The following table contains calculated values: the band gaps of 10 crystals that contain hafnium, obtained with WC in GPAW. The calculations use structures that had previously been relaxed with PBE. Unlike the other columns, the mean atomic mass is not calculated but taken from the formula.

| crystal | band gap (eV) | mean atomic mass (u) |
|---|---|---|
| HfRh3Ir3As4 (Amm2) | 0.00 | 123.96 |
| HfGa5Co (P4/mmm) | 0.00 | 83.72 |
| HfTaNb2Si4 (Pmmm) | 0.00 | 82.20 |
| HfWO5 (Pm) | 0.35 | 63.19 |
| HfWO5 (Cc) | 2.21 | 63.19 |
| HfTiSn2O8 (P3m1) | 3.71 | 49.31 |
| HfTiO4 (P2/c) | 2.65 | 48.39 |
| Zr2HfTiO8 (P-42m) | 3.35 | 44.73 |
| HfAl2SnO6 (P4/mmm) | 1.62 | 44.72 |
| Li2HfF6 (P-31m) | 7.23 | 34.04 |

The mean atomic mass and the band gap tend to move in opposite directions: where the mean atomic mass is higher, the band gap is usually smaller. HfTiSn2O8 and HfAl2SnO6 form an exception: with mean atomic mass values of 49.31 u and 44.72 u, the band gap of HfTiSn2O8 (3.71 eV) is larger than that of HfAl2SnO6 (1.62 eV).